**On the maximum shift of a host atom and defect formation energy of point defects in crystals that contain silicon**

The table lists the maximum shift of a host atom and defect formation energy of 9 point defects in crystals that contain silicon, calculated with PBEsol in the unnamed plane-wave code.

```
crystal    crystal structure                                                      defect  max. shift of a host atom (Å)  defect formation energy (eV)
ZrTi3Si8                  Cm           Zr-on-Ti antisite (site 1 of 2), cell of 24 atoms                           0.07                        −0.018
HfTiSi4               P2_1/m                         Hf-on-Ti antisite, cell of 24 atoms                           0.06                         0.041
Ti3VSi4                 Pmmm                          Si-on-V antisite, cell of 32 atoms                           0.18                         0.733
Co3Ru2Si5             P4/mmm                  Si vacancy (site 1 of 3), cell of 39 atoms                           0.13                         0.914
SiGe9                    R3m                           Cu interstitial, cell of 41 atoms                           0.06                         1.402
NiPdSiGe                  Pm           Ge-on-Pd antisite (site 1 of 2), cell of 32 atoms                           0.20                         2.761
Mo3Si5Ge                Fmm2  Si vacancy (next to 3 Ge, 5 Mo and 2 Si), cell of 26 atoms                           0.17                         2.936
HfSi4C5                  I-4                            C interstitial, cell of 41 atoms                           0.71                         4.324
SiC                   P6_3mc                           Si interstitial, cell of 33 atoms                           0.20                         9.601
```

Crystals with a higher defect formation energy mostly had a larger maximum shift of a host atom as well. A counterexample was the Cu interstitial in SiGe9 compared with the Si-on-V antisite in Ti3VSi4. Its defect formation energy of 1.402 eV exceeded the 0.733 eV of the Si-on-V antisite in Ti3VSi4, but its maximum shift of a host atom of 0.06 Å was smaller than the 0.18 Å of the Si-on-V antisite in Ti3VSi4. At the top of the range in defect formation energy stood the Si interstitial in SiC with 9.601 eV, and at the bottom the Zr-on-Ti antisite in ZrTi3Si8 with −0.018 eV. The defects were neutral, and their energies were for atoms exchanged with the pure elements.